# Table of crystals that contain gallium with density and volume per atom

Here are 14 crystals that contain gallium with their density and volume per atom. These values come from PET-OMat-S calculations run in UPET.

| crystal | structure | density (g/cm³) | volume per atom (Å³) |
|---|---|---|---|
| GaAu4Sb | R3 | 13.4 | 20.2 |
| Ga2Cd3Pt3 | Pm | 11.1 | 19.9 |
| LuScGa6N8 | C2/m | 7.3 | 10.6 |
| GaAgO2 | R-3m | 7.0 | 12.5 |
| GaBAs2 | R-3m | 6.0 | 15.9 |
| Ga8In2Sb5As5 | Cm | 5.2 | 28.0 |
| YAl2Ga4SbN8 | I-4m2 | 5.2 | 13.1 |
| Ga3In4As6P | R3m | 5.1 | 26.7 |
| Ga2Se3 | Cc | 4.8 | 26.2 |
| MgAlGaO4 | R3m | 4.1 | 10.6 |
| Sc3GaN4 | Cm | 4.1 | 13.2 |
| Sc2GaBN4 | P3m1 | 3.9 | 12.0 |
| MgScGaC2 | P-4m2 | 3.7 | 14.8 |
| SrAl3Ga | I-4m2 | 3.5 | 22.3 |

If you compare the density column with the volume per atom column, there is no clear pattern between them in this set. The density of a crystal is just its mean atomic mass per atom divided by its volume per atom. Taking u and Å³ as units, the factor 1.6605 gives g/cm³. Compare YAl2Ga4SbN8 and Ga3In4As6P. Their density is almost equal, 5.2 g/cm³ and 5.1 g/cm³, while the volume per atom is 13.1 Å³ for YAl2Ga4SbN8 and 26.7 Å³ for Ga3In4As6P.

Bear in mind that some of these crystals exist only on paper, and calculations of this kind cannot tell whether all of them can be made.